Silicon interstitials and their maximum gap near the Fermi level and maximum shift of a host atom

For 9 silicon interstitials, this entry gives maximum gap near the Fermi level and maximum shift of a host atom as obtained from GFN1-xTB calculations in tblite.

```
crystal    crystal structure                                                                      defect  max. gap near the Fermi level (eV)  max. shift of a host atom (Å)
SiGe                wurtzite                                           Si interstitial, cell of 49 atoms                               0.288                          2.567
Si4SnC5                   Cm                                           Si interstitial, cell of 31 atoms                               0.768                          1.045
HfSi4GeN8                I-4                                           Si interstitial, cell of 29 atoms                               1.149                          0.980
Si2GeN4                   Cc                                           Si interstitial, cell of 29 atoms                               2.202                          0.771
SiC                   Cmc2_1  Si interstitial, +2% biaxial strain in the (11-20) plane, cell of 33 atoms                               0.461                          0.477
Si5Ge3                  Amm2  Si interstitial, +4.5% biaxial strain in the (001) plane, cell of 33 atoms                               0.346                          0.158
Si5Ge6Sn                Pmm2                                           Si interstitial, cell of 25 atoms                               0.213                          0.152
Si                  I4_1/amd    Si interstitial, +1% biaxial strain in the (001) plane, cell of 33 atoms                               0.488                          0.144
Si2Ge                  I-4m2                                           Si interstitial, cell of 31 atoms                               0.520                          0.142
```

The maximum gap near the Fermi level gives little guide to the maximum shift of a host atom here. In this set the maximum shift of a host atom is largest for the Si interstitial in SiGe (2.567 Å) and smallest for the Si interstitial in Si2Ge (0.142 Å).